# Computed band gap, electron affinity, mean nearest-neighbour distance and ionisation energy for a set of films with (110) faces that contain oxygen

The table lists the band gap, electron affinity, mean nearest-neighbour distance and ionisation energy of 17 films with (110) faces that contain oxygen, which I calculated with PBEsol in the unnamed code.

```
crystal          crystal structure                    film  band gap (eV)  electron affinity (eV)  mean nearest-neighbour distance (Å)  ionisation energy (eV)
GeO2(110)                   rutile                  12.5 Å            1.5                   6.391                                 1.85                     7.9
NiMoO4(110)                   Cmcm                   4.7 Å            0.2                   6.251                                 1.84                     6.4
SnO2(110)                     Pbcn                   7.3 Å            1.4                   5.902                                 2.01                     7.3
TaGaO4(110)               I4_1/amd                   4.5 Å            2.5                   5.476                                 1.92                     8.0
MgTa2O6(110)                Pmn2_1                   8.9 Å            3.0                   5.261                                 1.87                     8.3
TiO2(110)                     Pbcn                   7.0 Å            2.9                   4.634                                 1.82                     7.5
Mg2As2O7(110)                 C2/m                  15.3 Å            3.4                   4.187                                 1.75                     7.6
MgZn2CuO4(110)                   –  8 Å, Mg at the surface            0.5                   3.973                                 1.93                     4.5
ZrTiO4(110)                   C2/m                  11.0 Å            3.3                   3.817                                 1.88                     7.1
Ca2Ti2MnO8(110)               C2/m                   5.2 Å            1.6                   3.696                                 1.90                     5.3
Mg3Zn2O5(110)               I4/mmm                   6.4 Å            2.2                   2.810                                 2.10                     5.0
LaNbO4(110)                   C2/c                   4.9 Å            4.2                   2.772                                 1.92                     7.0
YPO4(110)                 I4_1/amd                   9.7 Å            4.9                   2.550                                 1.67                     7.4
Ca3CdO4(110)                P4/mmm                   9.5 Å            1.9                   2.279                                 2.32                     4.2
HfO2(110)                   P2_1/c                   7.2 Å            4.0                   2.088                                 2.01                     6.1
YTaO4(110)                    C2/c                   4.7 Å            4.5                   1.883                                 1.93                     6.4
K2O(110)              antifluorite                  11.2 Å            1.2                   1.344                                 2.67                     2.5
```

The largest mean nearest-neighbour distance I found is that of K2O(110) (2.67 Å). The smallest mean nearest-neighbour distance is that of YPO4(110) (1.67 Å). Broadly, the ionisation energy falls as the mean nearest-neighbour distance rises across the table, though not in every case.

This does not hold for SnO2(110) and Ca2Ti2MnO8(110). With 2.01 Å against 1.90 Å, SnO2(110) has the larger mean nearest-neighbour distance, yet its ionisation energy is higher: 7.3 eV against 5.3 eV. I find a further exception in NiMoO4(110) and TaGaO4(110). For NiMoO4(110) I get a mean nearest-neighbour distance of 1.84 Å and an ionisation energy of 6.4 eV, whereas TaGaO4(110), with the larger mean nearest-neighbour distance of 1.92 Å, has an ionisation energy of 8.0 eV, which is higher. With a mean nearest-neighbour distance of 1.92 Å for TaGaO4(110) and 1.93 Å for MgZn2CuO4(110), the two are close, yet the ionisation energy differs clearly: 8.0 eV against 4.5 eV.